# Calculated mean nearest-neighbour distance and minimum direct gap for crystals that contain germanium

For 10 crystals that contain germanium we calculated the mean nearest-neighbour distance and minimum direct gap with r2SCAN in VASP 6.6.1, and the table collects the results. Unlike the other columns, the mean atomic mass is fixed by the formula alone.

| crystal | structure | mean nearest-neighbour distance (Å) | minimum direct gap (eV) | mean atomic mass (u) |
|---|---|---|---|---|
| Si4GeC5 | Imm2 | 1.8893 | 1.71 | 24.5 |
| ZnAl2GeN4 | Pm | 1.8676 | 2.00 | 31.0 |
| SiGe3O8 | Cmmm | 1.8280 | 3.11 | 31.2 |
| SiGe5N8 | F-43m | 1.8807 | 2.47 | 35.9 |
| Li4Cd2GeSnS8 | Pm | 2.3636 | 2.63 | 43.8 |
| GeSnO3 | cubic perovskite | 2.1713 | 2.74 | 47.9 |
| Si3Ge4Sn | P-43m | 2.4487 | 0.50 | 61.7 |
| GeSn6C5 | P31m | 2.2267 | 0.37 | 70.4 |
| Ge4PbTe2Se3 | I4mm | 2.6819 | 0.30 | 99.0 |
| Ba3GeSe4 | Pm-3m | 3.2483 | 1.39 | 100.1 |

In general, a higher mean atomic mass comes with a larger mean nearest-neighbour distance in this table, with some exceptions. SiGe3O8 and Si4GeC5 go against the trend. SiGe3O8 has the higher mean atomic mass of the two (31.2 u versus 24.5 u), but its mean nearest-neighbour distance of 1.8280 Å is smaller than the 1.8893 Å we get for Si4GeC5. If you scan the mean nearest-neighbour distance column, the top value belongs to Ba3GeSe4 with 3.2483 Å and the bottom value to SiGe3O8 with 1.8280 Å.